## Computed formation energy, density and mean nearest-neighbour distance for crystals of space group Im-3m

Below are formation energy, density and mean nearest-neighbour distance of 10 crystals of space group Im-3m, calculated with PBE using GPAW 26.7.0. Densities from PBE are usually slightly low, because the volumes it gives are slightly larger than measured.

| crystal | formation energy (eV/atom) | density (g/cm³) | mean nearest-neighbour distance (Å) |
|---|---|---|---|
| RbK3Cd4Cl12 | -1.4654 | 3.1 | 2.8398 |
| Rb3NaMg4F12 | -3.2101 | 3.7 | 2.2115 |
| AgS3 | 0.2789 | 4.8 | 2.6001 |
| Al4Ni3Cu | -0.5485 | 5.8 | 2.5252 |
| AgSe3 | 0.0374 | 6.6 | 2.7844 |
| AgTe3 | -0.0237 | 7.1 | 3.0627 |
| Zn4Fe3Cu | 0.1239 | 7.9 | 2.5594 |
| NbAg7 | 0.3593 | 9.8 | 2.8586 |
| Zn4CuRe3 | 0.4560 | 13.2 | 2.6242 |
| CoW7 | 0.1114 | 17.9 | 2.7264 |

At 3.0627 Å, the mean nearest-neighbour distance of AgTe3 is the largest here. The mean nearest-neighbour distance of Rb3NaMg4F12, 2.2115 Å, is the smallest. Here the mean nearest-neighbour distance and the density look unrelated. In the series AgS3 2.6001 Å, AgSe3 2.7844 Å, AgTe3 3.0627 Å, the mean nearest-neighbour distance increases with every step down the group.